# Calculated mean nearest-neighbour distance, minimum direct gap and density of crystals of space group C2/m

We calculated the mean nearest-neighbour distance, minimum direct gap and density of 9 crystals of space group C2/m with LDA, using CP2K. The values are collected below. The mean atomic mass is not a calculated result. It follows from the formula.

```
crystal    mean nearest-neighbour distance (Å)  minimum direct gap (eV)  mean atomic mass (u)  density (g/cm³)
Si2Ge                                   2.3428                      1.0                 42.93              3.5
Si                                      2.3173                      0.5                 28.09              2.3
La4Y2O9                                 2.2932                      3.9                 58.50              6.5
Y2Sc3InN6                               2.2366                      1.2                 42.63              5.8
NaBiO3                                  2.1572                      1.2                 55.99              6.3
ScGaO3                                  1.9391                      4.0                 32.54              5.1
ScInCu2O4                               1.8904                      1.2                 43.86              5.7
V2ZnO6                                  1.7365                      2.1                 29.25              4.7
Mg2ZnC3N6                               1.4609                      3.1                 19.51              3.1
```

Across the table the density ranges from 2.3 g/cm³ for Si to 6.5 g/cm³ for La4Y2O9. Crystals with a higher density mostly have a higher mean atomic mass as well. An exception appears with ScGaO3, whose density of 5.1 g/cm³ exceeds that of Si2Ge (3.5 g/cm³). Its mean atomic mass, 32.54 u, is nevertheless lower than that of Si2Ge, 42.93 u. Volume per atom explains why Si2Ge is less dense than ScGaO3. It is 20.24 Å³ for Si2Ge and 10.70 Å³ for ScGaO3, a large enough gap to offset the heavier atoms of Si2Ge.